# Calculated mean nearest-neighbour distance and surface energy of films that contain titanium

Here we report calculated mean nearest-neighbour distance and surface energy for 9 films that contain titanium. All values come from PBEsol calculations run in Quantum ESPRESSO.

```
crystal           crystal structure    film  mean nearest-neighbour distance (Å)  surface energy (J/m²)
TiVSi3Ge(100)                    C2   6.2 Å                                 2.49                  2.040
TiSi2(001)                     Cmcm   8.9 Å                                 2.46                  1.851
Hf2TiN3(001)                   Immm  14.0 Å                                 2.15                  3.121
Zr2Ti2C3N(11-20)               R-3m   7.9 Å                                 2.13                  3.163
HfTiNbN3(010)                  Imm2   6.5 Å                                 2.10                  1.598
Ti3Nb2N5(001)                  Immm  15.2 Å                                 2.08                  2.790
TiTa2C3(10-10)                P-3m1   5.4 Å                                 2.01                  4.189
SrTiO3(100)                  I4/mcm   8.2 Å                                 1.99                  1.128
Ti2CrN3(10-10)                P-3m1   5.1 Å                                 1.89                  2.694
```

At the top end of the surface energy values sits TiTa2C3(10-10) with 4.189 J/m². At the bottom end is SrTiO3(100) with 1.128 J/m². Comparing the mean nearest-neighbour distance with the surface energy, no clear trend emerges across these crystals.